# Formation energy, density of states near the Fermi level and mean nearest-neighbour distance across crystals of space group P-6m2 that contain niobium

The table below covers 13 crystals of space group P-6m2 that contain niobium and gives the formation energy, density of states near the Fermi level and mean nearest-neighbour distance of each. PBEsol calculations in VASP 6.6.1 supply every value.

```
crystal,formation energy (eV/atom),DOS within 0.2 eV of the Fermi level (states/eV per atom),mean nearest-neighbour distance (Å)
Li2NbCuO4,-1.776,0.27,1.96
Li2NbAgO4,-1.645,0.19,1.99
TiNb2N3,-1.464,0.40,2.18
Ta2NbCN2,-1.028,0.40,2.22
NbInS2,-0.980,0.31,2.53
TaNbCN,-0.823,0.49,2.21
TiNbBr2N2,-0.757,0.41,2.16
TiNbIr6,-0.660,0.55,2.71
TaNb3C4,-0.442,0.48,2.13
HfNbNi6,-0.432,0.55,2.49
NbCo6W,-0.188,0.97,2.45
Ti9Nb,0.033,1.24,2.83
NbCu6Mo,0.250,0.89,2.56
```

The data show a tendency for the mean nearest-neighbour distance to follow the density of states near the Fermi level, so crystals with a higher density of states near the Fermi level mostly show a larger mean nearest-neighbour distance. Compare TaNbCN with NbInS2: TaNbCN has a higher density of states near the Fermi level (0.49 states/eV per atom against 0.31 states/eV per atom), and still its mean nearest-neighbour distance is smaller (2.21 Å against 2.53 Å).